# Crystals of space group P-4m2: degree of spin polarisation near the Fermi level, density of states near the Fermi level and net spin moment per atom

Calculations with LDA in CP2K 2026.2 give the degree of spin polarisation near the Fermi level, density of states near the Fermi level and net spin moment per atom of the 6 crystals of space group P-4m2 shown in the table. The crystal structures were relaxed beforehand with PBEsol. The mean atomic mass column is derived from the formula of each crystal, not calculated.

| crystal | degree of spin polarisation (%) | mean atomic mass (u) | DOS within 0.2 eV of the Fermi level (states/eV per atom) | net moment per atom (μB) |
|---|---|---|---|---|
| NaVCuN2 | 4.8 | 33.1 | 0.413 | 0.1 |
| KVCuN2 | 2.8 | 36.3 | 0.468 | 0.1 |
| RbVCuN2 | 7.4 | 45.6 | 0.495 | 0.1 |
| In2Co3Ni3C2 | 2.3 | 60.7 | 0.788 | 0.0 |
| Mn3Co3Si2 | 32.0 | 49.7 | 1.013 | 1.1 |
| Cr3Fe3Ni2C2 | 1.4 | 46.5 | 1.678 | 0.1 |

In general, the higher the degree of spin polarisation near the Fermi level, the larger the net spin moment per atom, although the trend is not strict. The trend does not hold for every pair. In2Co3Ni3C2 has the higher degree of spin polarisation near the Fermi level (2.3 % against 1.4 %), yet its net spin moment per atom is smaller than that of Cr3Fe3Ni2C2 (0.0 μB against 0.1 μB). In the series NaVCuN2 4.8 %, KVCuN2 2.8 %, RbVCuN2 7.4 %, one element moves down a group of the periodic table, but the degree of spin polarisation near the Fermi level does not change in one direction throughout.